I calculated the change in volume per atom and distance to the site's neighbours for 9 point defects in crystals that contain germanium with GFN1-xTB, using tblite 0.8.0, and put the results in the table below.

```json
[
  {"crystal": "SiGe4Sn", "crystal structure": "P3m1", "defect": "Al-doped, cell of 24 atoms", "change in volume (%)": 0.498, "mean distance to neighbours (Å)": 2.518},
  {"crystal": "Ge5Sn3", "crystal structure": "Pm", "defect": "16.7% Sb", "change in volume (%)": 0.465, "mean distance to neighbours (Å)": 2.699},
  {"crystal": "Si3Ge", "crystal structure": "Amm2", "defect": "As-doped, +0.75% biaxial strain in the (11-20) plane, cell of 32 atoms", "change in volume (%)": 0.194, "mean distance to neighbours (Å)": 2.474},
  {"crystal": "Si7Ge3", "crystal structure": "Imm2", "defect": "14.3% Ga", "change in volume (%)": 3.739, "mean distance to neighbours (Å)": 2.551},
  {"crystal": "GeSn", "crystal structure": "zinc blende", "defect": "12.5% As", "change in volume (%)": 0.648, "mean distance to neighbours (Å)": 2.676},
  {"crystal": "SiGe6Sn5", "crystal structure": "P3m1", "defect": "5.56% Sb", "change in volume (%)": 1.341, "mean distance to neighbours (Å)": 2.759},
  {"crystal": "SiGe", "crystal structure": "R3m", "defect": "Sb-doped, cell of 42 atoms", "change in volume (%)": 0.369, "mean distance to neighbours (Å)": 2.661},
  {"crystal": "Si3Ge2", "crystal structure": "C2/m", "defect": "5.56% B", "change in volume (%)": -3.205, "mean distance to neighbours (Å)": 2.151},
  {"crystal": "SiGe2", "crystal structure": "C2/m", "defect": "Al-doped, +0.5% biaxial strain in the (001) plane, cell of 36 atoms", "change in volume (%)": 0.344, "mean distance to neighbours (Å)": 2.480}
]
```

At the top end for change in volume per atom is Si7Ge3 with 14.3% Ga with 3.739 %. At the bottom is Si3Ge2 with 5.56% B with -3.205 %. Broadly, the crystals with a larger change in volume per atom are the ones with a larger distance to the site's neighbours, though there are exceptions. Si7Ge3 with 14.3% Ga and Ge5Sn3 with 16.7% Sb go against it. The change in volume per atom of Si7Ge3 with 14.3% Ga is larger than that of Ge5Sn3 with 16.7% Sb (3.739 % and 0.465 %), but the distance to the site's neighbours of Si7Ge3 with 14.3% Ga is smaller: 2.551 Å compared with 2.699 Å. Likewise for Al-doped SiGe4Sn and Sb-doped SiGe, the change in volume per atom is larger for Al-doped SiGe4Sn (0.498 %, compared with 0.369 % for Sb-doped SiGe), and still the distance to the site's neighbours of Al-doped SiGe4Sn is smaller (2.518 Å, compared with 2.661 Å).